The minimum direct gap and lattice parameter c of crystals of space group P-4m2

For 6 crystals of space group P-4m2, we calculated the minimum direct gap and lattice parameter c with vdW-DF-C09, using SIESTA. The results are collected in the table below. The mean atomic mass in the table is not a calculated quantity. It follows directly from the chemical formula.

<table>
<tr><th>crystal</th><th>minimum direct gap (eV)</th><th>mean atomic mass (u)</th><th>c (Å)</th></tr>
<tr><td>CsKMgSe2</td><td>1.8</td><td>71</td><td>7.17</td></tr>
<tr><td>ZrHfS4</td><td>0.8</td><td>66</td><td>6.33</td></tr>
<tr><td>ZrHfO4</td><td>4.2</td><td>56</td><td>5.18</td></tr>
<tr><td>Zn2SeS</td><td>1.8</td><td>60</td><td>5.50</td></tr>
<tr><td>ZrHfSe4</td><td>0.4</td><td>98</td><td>6.68</td></tr>
<tr><td>CsKZnSe2</td><td>1.0</td><td>79</td><td>6.85</td></tr>
</table>

The minimum direct gap ranges from 0.4 eV for ZrHfSe4 to 4.2 eV for ZrHfO4. Crystals with a larger minimum direct gap tend to have a lower mean atomic mass, though not necessarily without exceptions. CsKMgSe2 and ZrHfS4 run against this pattern. CsKMgSe2 has the larger minimum direct gap (1.8 eV vs. 0.8 eV), and still its mean atomic mass, 71 u, is higher than the 66 u found for ZrHfS4. In the series ZrHfO4 4.2 eV, ZrHfS4 0.8 eV, ZrHfSe4 0.4 eV, where only one element changes down its group, the minimum direct gap decreases step by step.